## Calculated minimum direct gaps of crystals of space group C2/m

For 12 crystals of space group C2/m, the minimum direct gaps were calculated with PBEsol, using GPAW 26.7.0, and the results are collected in the following table. The calculations were performed on structures previously relaxed with PBE. No calculation is needed for the mean atomic mass, which is determined by the formula of each crystal.

| crystal | mean atomic mass (u) | minimum direct gap (eV) |
|---|---|---|
| Na3HF2 | 18.00 | 4.1 |
| Si3GeO8 | 23.74 | 3.5 |
| NaSc2CuO4 | 30.06 | 2.9 |
| ScInO3 | 41.55 | 2.7 |
| LaLuCu2O4 | 63.12 | 2.5 |
| TiSi3O8 | 21.68 | 1.7 |
| SiGeSn2O8 | 38.84 | 1.1 |
| Sr2NbInN4 | 54.87 | 1.0 |
| Sr2SnPbO6 | 59.71 | 0.9 |
| Sr2InSbN4 | 58.48 | 0.6 |
| SiGe4PbN8 | 45.56 | 0.4 |
| Pb3SeS2 | 127.45 | 0.4 |

- The 3 crystals that contain lead have a mean minimum direct gap of 0.6 eV, whereas the mean for the others is 2.2 eV.
- The minimum direct gap and the mean atomic mass are seen to move in opposite directions in most cases, so that crystals with a larger minimum direct gap tend to show a lower mean atomic mass.
- The trend does not hold for LaLuCu2O4 and SiGe4PbN8: although LaLuCu2O4 has the larger minimum direct gap of the two (2.5 eV against 0.4 eV), its mean atomic mass of 63.12 u is higher than the 45.56 u of SiGe4PbN8.